Here we look at 10 crystals of space group R-3m. For each one, the table gives the maximum zone-centre phonon frequency without LO shift and lattice parameter a, calculated with PBE+D4 using CP2K 2026.2.

```json
[
  {"crystal": "Sb2Te2Se", "max. phonon at Γ, no LO shift (cm⁻¹)": 180.7, "a (Å)": 4.214},
  {"crystal": "Sb2TeSe2", "max. phonon at Γ, no LO shift (cm⁻¹)": 192.9, "a (Å)": 4.136},
  {"crystal": "CdCl2", "max. phonon at Γ, no LO shift (cm⁻¹)": 221.1, "a (Å)": 3.896},
  {"crystal": "As2Te2Se", "max. phonon at Γ, no LO shift (cm⁻¹)": 221.3, "a (Å)": 3.959},
  {"crystal": "As", "max. phonon at Γ, no LO shift (cm⁻¹)": 237.9, "a (Å)": 3.790},
  {"crystal": "KBiS2", "max. phonon at Γ, no LO shift (cm⁻¹)": 253.0, "a (Å)": 4.105},
  {"crystal": "KBiO2", "max. phonon at Γ, no LO shift (cm⁻¹)": 394.8, "a (Å)": 3.608},
  {"crystal": "Li4SeS", "max. phonon at Γ, no LO shift (cm⁻¹)": 423.8, "a (Å)": 4.119},
  {"crystal": "InAgO2", "max. phonon at Γ, no LO shift (cm⁻¹)": 590.1, "a (Å)": 3.313},
  {"crystal": "InCuO2", "max. phonon at Γ, no LO shift (cm⁻¹)": 644.9, "a (Å)": 3.338}
]
```

There is a tendency in the table: where the maximum zone-centre phonon frequency without LO shift is higher, the lattice parameter a is usually smaller. It is a tendency, not a strict law, so some crystals may not follow it. One exception is given by Li4SeS and CdCl2, with values of maximum zone-centre phonon frequency without LO shift of 423.8 cm⁻¹ and 221.1 cm⁻¹ and values of lattice parameter a of 4.119 Å and 3.896 Å. Here the crystal with the higher maximum zone-centre phonon frequency without LO shift, Li4SeS, has the larger lattice parameter a.

If we pick out the 3 crystals that contain oxygen, their mean maximum zone-centre phonon frequency without LO shift comes to 543.3 cm⁻¹. The others have a mean maximum zone-centre phonon frequency without LO shift of 247.2 cm⁻¹. Among these crystals, the maximum zone-centre phonon frequency without LO shift is highest for InCuO2, where it reaches 644.9 cm⁻¹. It is lowest for Sb2Te2Se, at 180.7 cm⁻¹.